I calculated the mean nearest-neighbour distance and density for 6 crystals that contain chromium with PET-OMat-S, using UPET 0.3.1, and list the results below. The mean atomic mass needs no calculation. I derived it from the formula of each crystal.

```
crystal,structure,mean nearest-neighbour distance (Å),density (g/cm³),mean atomic mass (u)
Ca2Cr2O5,Pbam,2.038,4.0,29.35
CrW2MoO12,I4/mmm,1.895,5.3,44.23
La2VCrO6,P4/mmm,2.127,6.5,47.68
CrFe3,Fm-3m,2.450,8.0,54.88
CrAgTe2,R3m,2.744,6.5,103.77
CrW,Cmmm,2.606,13.9,117.92
```

As a rule, a higher mean atomic mass goes with a larger mean nearest-neighbour distance in this table, with some exceptions. The tendency does not hold for CrW2MoO12 and Ca2Cr2O5. Although CrW2MoO12 has the higher mean atomic mass, 44.23 u compared with 29.35 u, its mean nearest-neighbour distance of 1.895 Å is smaller than the 2.038 Å of Ca2Cr2O5. I find the largest value of mean nearest-neighbour distance for CrAgTe2, 2.744 Å, and the smallest for CrW2MoO12, 1.895 Å.